Listed are 10 crystals of three elements with their band gap, mean nearest-neighbour distance and density of states near the Fermi level, as calculated with PBE+D3(BJ) in CP2K.

| crystal | structure | band gap (eV) | mean nearest-neighbour distance (Å) | DOS within 0.2 eV of the Fermi level (states/eV per atom) |
|---|---|---|---|---|
| Ag2HgBi | F-43m | 0.000 | 3.0617 | 0.58 |
| SrSnSe3 | P6_3/mmc | 0.000 | 2.8920 | 0.50 |
| Hg2AsBr | R-3m | 0.000 | 2.8664 | 0.35 |
| CuAg5Bi2 | Pm | 0.000 | 2.8459 | 0.32 |
| Hg2AsF | P3m1 | 0.000 | 2.5132 | 0.31 |
| TlAuO2 | R-3m | 0.000 | 2.4080 | 0.34 |
| Ga3SbP4 | R3m | 0.000 | 2.3973 | 0.33 |
| GeSn2C | P-4m2 | 0.000 | 2.3767 | 0.13 |
| BPTe4 | I222 | 0.000 | 2.3266 | 0.31 |
| AlBAs2 | P-6m2 | 0.000 | 2.1950 | 0.07 |

The mean nearest-neighbour distance ranges from 2.1950 Å for AlBAs2 to 3.0617 Å for Ag2HgBi. In most cases, the mean nearest-neighbour distance increases as the density of states near the Fermi level does. TlAuO2 departs from this. Its density of states near the Fermi level is higher than that of CuAg5Bi2 (0.34 states/eV per atom against 0.32 states/eV per atom), yet its mean nearest-neighbour distance is smaller (2.4080 Å against 2.8459 Å).